**Formation energy, lattice parameter a and density in a set of crystals with the rock-salt structure**

The table below lists the formation energy, lattice parameter a and density of 11 crystals with the rock-salt structure, all calculated with PBEsol in ABINIT.

\begin{tabular}{lrrr}
\hline
crystal & formation energy (eV/atom) & a (Å) & density (g/cm³) \\
\hline
SiSn & 0.27 & 5.584 & 5.601 \\
InN & 0.14 & 4.654 & 8.490 \\
NiCl & -0.01 & 4.855 & 5.464 \\
RbH & -0.19 & 5.926 & 2.760 \\
SnSe & -0.45 & 5.945 & 6.248 \\
SnS & -0.47 & 5.741 & 5.292 \\
PbSe & -0.54 & 6.104 & 8.356 \\
CdS & -0.55 & 5.399 & 6.098 \\
TaN & -1.09 & 4.374 & 15.477 \\
VN & -1.21 & 4.073 & 6.383 \\
MgSe & -1.26 & 5.451 & 4.235 \\
\hline
\end{tabular}

If we set the lattice parameter a against the formation energy, no clear pattern emerges for these crystals. By lattice parameter a alone, CdS (5.399 Å) and MgSe (5.451 Å) are hard to tell apart. Their formation energies, -0.55 eV/atom and -1.26 eV/atom, are clearly different.